# Data on crystals of space group P4/mmm: c/a ratio and lattice parameter a

This table gives c/a ratio and lattice parameter a for 8 crystals of space group P4/mmm. They were computed in the unnamed code at the PBEsol level.

| crystal | c/a | a (Å) |
|---|---|---|
| CoPt | 1.377 | 2.659 |
| Ba2CuHgO4 | 2.479 | 3.853 |
| NbRu | 1.123 | 3.021 |
| TaRu | 1.120 | 3.025 |
| CuAu | 1.264 | 2.804 |
| TiAl | 1.442 | 2.797 |
| AlTlF4 | 1.733 | 3.650 |
| MnIr | 1.378 | 2.623 |

The c/a ratio is largest for Ba2CuHgO4 (2.479) and smallest for TaRu (1.120). Within this table, the lattice parameter a does not follow the c/a ratio in any clear way.